### Computed formation energy and band gap for crystals that contain cadmium

For 13 crystals that contain cadmium, the formation energy and band gap given below were calculated with PBEsol in the unnamed plane-wave code.

| crystal | formation energy (eV/atom) | band gap (eV) |
|---|---|---|
| CsCdF3 (cubic perovskite) | −2.452 | 3.228 |
| Cd2SiO4 (I4/mmm) | −1.657 | 0.666 |
| MgCdS2 (Cm) | −1.033 | 2.007 |
| TiCdN2 (P3m1) | −0.654 | 0.679 |
| K2SrCdSb2 (Pmc2_1) | −0.630 | 0.351 |
| Zn2CdHgSeS3 (Pm) | −0.552 | 0.433 |
| YCdGe (P6_3/mmc) | −0.525 | 0.000 |
| ZnCd5Se6 (C2) | −0.487 | 0.000 |
| CdPbSe2 (P4/mmm) | −0.455 | 0.000 |
| Cd2Cu4Sn2Te7S (Cm) | −0.186 | 0.000 |
| ZnCdGe2P4 (I-4) | −0.147 | 1.006 |
| CdCu2SnTe4 (Aem2) | −0.119 | 0.000 |
| Cd2Co3Ni3C2 (P-4m2) | 0.013 | 0.000 |

Among these crystals, the formation energy is highest for Cd2Co3Ni3C2 (0.013 eV/atom) and lowest for CsCdF3 (−2.452 eV/atom). Ordered by band gap, the crystals fall roughly into the reverse order of formation energy. One departure from this trend concerns ZnCdGe2P4 and K2SrCdSb2. Although the band gap of ZnCdGe2P4 is larger (1.006 eV versus 0.351 eV), its formation energy is higher (−0.147 eV/atom versus −0.630 eV/atom). The band gap is 0.666 eV for Cd2SiO4 and 0.679 eV for TiCdN2, nearly equal, whereas the formation energy is clearly different at −1.657 eV/atom and −0.654 eV/atom respectively.